Computed change in volume per atom and density of states near the Fermi level of point defects in crystals that contain tungsten

This table collects calculated change in volume per atom and density of states near the Fermi level for 12 point defects in crystals that contain tungsten. The method throughout is PBE+D3(BJ), and the program is GPAW 26.7.0.

<table>
<tr><th>crystal</th><th>crystal structure</th><th>defect</th><th>change in volume (%)</th><th>DOS within 0.4 eV of the Fermi level (states/eV per atom)</th></tr>
<tr><td>WMoTe4</td><td>P2_1/m</td><td>12.5% P</td><td>-3.220</td><td>0.387</td></tr>
<tr><td>NbW2MoSe8</td><td>Pmm2</td><td>Cl-doped, cell of 24 atoms</td><td>-1.651</td><td>0.253</td></tr>
<tr><td>NbWTeSe3</td><td>Pm</td><td>16.7% P</td><td>-1.300</td><td>0.418</td></tr>
<tr><td>ReWSeS3</td><td>P3m1</td><td>16.7% P</td><td>-0.505</td><td>0.247</td></tr>
<tr><td>TaWS4</td><td>P-6m2</td><td>Nb-doped, cell of 24 atoms</td><td>-0.138</td><td>0.335</td></tr>
<tr><td>NbWSe2S2</td><td>P-6m2</td><td>Br-doped, cell of 24 atoms</td><td>0.205</td><td>0.450</td></tr>
<tr><td>TaWSe2S2</td><td>P3m1</td><td>25% P</td><td>0.211</td><td>0.361</td></tr>
<tr><td>TaWMo2Se8</td><td>P3m1</td><td>Bi-doped, cell of 36 atoms</td><td>0.646</td><td>0.193</td></tr>
<tr><td>TaNbW2S8</td><td>Pmm2</td><td>6.25% Bi</td><td>1.619</td><td>0.384</td></tr>
<tr><td>NbWS4</td><td>P-6m2</td><td>6.25% Sb</td><td>1.878</td><td>0.334</td></tr>
<tr><td>TaWSe3S</td><td>P3m1</td><td>I-doped, cell of 24 atoms</td><td>2.165</td><td>0.280</td></tr>
<tr><td>NbWTe2Se2</td><td>P-6m2</td><td>Sb-doped, cell of 24 atoms</td><td>2.940</td><td>0.623</td></tr>
</table>

The density of states near the Fermi level ranges from 0.193 states/eV per atom for Bi-doped TaWMo2Se8 to 0.623 states/eV per atom for Sb-doped NbWTe2Se2. Knowing the change in volume per atom of a crystal here tells one little about its density of states near the Fermi level. Averaged over the 3 crystals that contain tellurium, the density of states near the Fermi level is 0.476 states/eV per atom, compared with 0.315 states/eV per atom for the rest.